The following values of formation energy, mean nearest-neighbour distance, maximum atomic spin moment and density of states near the Fermi level for 11 crystals that contain cobalt are calculated, not measured. The calculations used PBEsol as implemented in VASP.

| crystal | structure | formation energy (eV/atom) | mean nearest-neighbour distance (Å) | max. spin moment of an atom (μB) | DOS within 0.2 eV of the Fermi level (states/eV per atom) |
|---|---|---|---|---|---|
| Fe5Co4Pd | P4/mmm | -0.0106 | 2.438 | 2.8 | 0.75 |
| Fe2CoAg | Cmmm | 0.2599 | 2.435 | 2.7 | 0.58 |
| Al2Co5Cu | P3m1 | -0.0590 | 2.429 | 1.6 | 0.82 |
| FeCoAu | Pmm2 | 0.1525 | 2.502 | 2.8 | 0.95 |
| Al2CoAg | P4mm | -0.1318 | 2.495 | 0.8 | 0.45 |
| CoRu | P2/m | 0.1632 | 2.517 | 0.8 | 1.41 |
| Co3PtSiS2 | R-3m | -0.1462 | 2.256 | 0.7 | 0.81 |
| LaScCoO4 | I4mm | -2.5674 | 1.989 | 0.9 | 0.23 |
| CoRu7 | Im-3m | 0.6137 | 2.592 | 1.5 | 1.82 |
| CoPd3 | C2/c | 0.0486 | 2.624 | 2.1 | 1.22 |
| InCo2 | C2/m | 0.1999 | 2.508 | 1.6 | 1.08 |

On the whole, the density of states near the Fermi level tends to be higher where the mean nearest-neighbour distance is larger. Al2CoAg and Al2Co5Cu run against this trend. The mean nearest-neighbour distance of Al2CoAg is larger (2.495 Å versus 2.429 Å), while its density of states near the Fermi level is lower (0.45 states/eV per atom versus 0.82 states/eV per atom). Of the crystals listed, CoRu7 has the highest density of states near the Fermi level (1.82 states/eV per atom) and LaScCoO4 the lowest (0.23 states/eV per atom).